The table below lists the work function and mean nearest-neighbour distance of 10 films that contain silicon, all calculated with r2SCAN+SOC in the unnamed plane-wave code.

<table>
<tr><th>crystal</th><th>crystal structure</th><th>film</th><th>work function (eV)</th><th>mean nearest-neighbour distance (Å)</th></tr>
<tr><td>Si6GeC(11-20)</td><td>R3m</td><td>5.5 Å</td><td>5.08</td><td>2.163</td></tr>
<tr><td>PdPtSi2(010)</td><td>Pmc2_1</td><td>12.0 Å</td><td>4.80</td><td>2.395</td></tr>
<tr><td>Ti2ReWSi2(10-10)</td><td>–</td><td>8 Å, W at the surface</td><td>4.60</td><td>2.490</td></tr>
<tr><td>TiReSi(10-10)</td><td>–</td><td>8 Å, Re at the surface</td><td>4.57</td><td>2.480</td></tr>
<tr><td>Ti2ReMoSi2(10-10)</td><td>–</td><td>8 Å, Mo at the surface</td><td>4.46</td><td>2.481</td></tr>
<tr><td>TiRu2Si(110)</td><td>Heusler</td><td>18.9 Å</td><td>4.34</td><td>2.552</td></tr>
<tr><td>YCu2Si2(100)</td><td>I4/mmm</td><td>5.9 Å</td><td>4.23</td><td>2.462</td></tr>
<tr><td>Ti2CoReSi2(10-10)</td><td>–</td><td>8 Å, Co at the surface</td><td>4.23</td><td>2.405</td></tr>
<tr><td>Zr2WSi2(100)</td><td>P4/mbm</td><td>6.7 Å</td><td>3.87</td><td>2.588</td></tr>
<tr><td>BaSi2(10-11)</td><td>P6/mmm</td><td>14.5 Å</td><td>3.07</td><td>2.705</td></tr>
</table>

The largest work function in the table belongs to Si6GeC(11-20) (5.08 eV). The smallest belongs to BaSi2(10-11) (3.07 eV). In most rows, the mean nearest-neighbour distance is smaller when the work function is larger. This is a tendency rather than a strict rule. Compare Ti2ReWSi2(10-10) and Ti2CoReSi2(10-10). Ti2ReWSi2(10-10) has the larger work function, 4.60 eV against 4.23 eV. But its mean nearest-neighbour distance, 2.490 Å, is larger than the 2.405 Å of Ti2CoReSi2(10-10). Ti2ReMoSi2(10-10) and YCu2Si2(100) also go against the tendency. The work function of Ti2ReMoSi2(10-10) is larger (4.46 eV versus 4.23 eV), and still the mean nearest-neighbour distance of Ti2ReMoSi2(10-10), at 2.481 Å, is larger than that of YCu2Si2(100), at 2.462 Å.